## Table of basal-plane product of resistivity and mean free path and Drude plasma energy for crystals of two elements

Calculations with LDA in VASP gave the basal-plane product of resistivity and mean free path and Drude plasma energy of 7 crystals of two elements, which are collected in this table. All crystals were taken in structures that had already been relaxed with PBEsol. No calculation was needed for the mean atomic mass, which followed from the formula.

```
crystal         mean atomic mass (u)  basal-plane product of resistivity and mean free path (×10⁻¹⁶ Ω m²)  Drude plasma energy (eV)
NiCu (P4/mmm)                   61.1                                                                 5.89                     5.890
MoP (WC type)                   63.5                                                                12.45                     5.553
TaB2 (P6/mmm)                   67.5                                                                 5.80                     9.186
CuRu (WC type)                  82.3                                                                 4.13                     7.345
RuMo (WC type)                  98.5                                                                 5.33                     7.375
CuIr (P4/mmm)                  127.9                                                                 4.05                     7.536
IrRu (WC type)                 146.6                                                                 5.09                     8.198
```

The basal-plane product of resistivity and mean free path ranged from 4.05 ×10⁻¹⁶ Ω m² for CuIr to 12.45 ×10⁻¹⁶ Ω m² for MoP. In most cases, a larger basal-plane product of resistivity and mean free path went with a lower mean atomic mass. The tendency did not hold for MoP and NiCu. MoP had a basal-plane product of resistivity and mean free path of 12.45 ×10⁻¹⁶ Ω m² and a mean atomic mass of 63.5 u, while NiCu had 5.89 ×10⁻¹⁶ Ω m² and 61.1 u, so the larger basal-plane product of resistivity and mean free path came with the higher mean atomic mass.